## Table of volume per atom and maximum atomic spin moment for crystals of space group P4/mbm

Listed here are volume per atom and maximum atomic spin moment for 13 crystals of space group P4/mbm. They were obtained from calculations with VASP at the PBE+U level. Mean atomic masses in the table are derived from the formulae, not from the calculations.

```
crystal     volume per atom (Å³)  max. spin moment of an atom (μB)  mean atomic mass (u)
CsRb2NiF5                  21.04                              1.78                 50.84
Rb2KCrF7                   18.18                              2.00                 35.91
CsRb2CoF5                  21.40                              2.73                 50.86
CsK2CoF5                   19.54                              2.73                 40.56
RbK2MnF7                   16.93                              2.96                 31.96
Rb2NaFeF5                  19.79                              3.77                 38.31
RbNa2MnF5                  16.20                              4.61                 31.26
EuHg2O2F2                  17.95                              6.67                 89.02
Eu2Zn10Ir3                 17.94                              6.71                102.29
Eu2CdAu2                   27.87                              6.75                162.05
Eu2CdCu2                   25.48                              6.76                108.68
Eu2CdAg2                   28.87                              6.76                126.41
Gd2Cu2Pb                   22.73                              6.98                129.76
```

At the upper end of the maximum atomic spin moment range is Gd2Cu2Pb with 6.98 μB. At the lower end is CsRb2NiF5 with 1.78 μB. There is a tendency for the mean atomic mass to be higher in crystals whose maximum atomic spin moment is larger, with some exceptions. RbNa2MnF5 and CsRb2NiF5 do not follow this tendency. RbNa2MnF5 has the larger maximum atomic spin moment (4.61 μB against 1.78 μB), but its mean atomic mass (31.26 u) is lower than that of CsRb2NiF5 (50.84 u).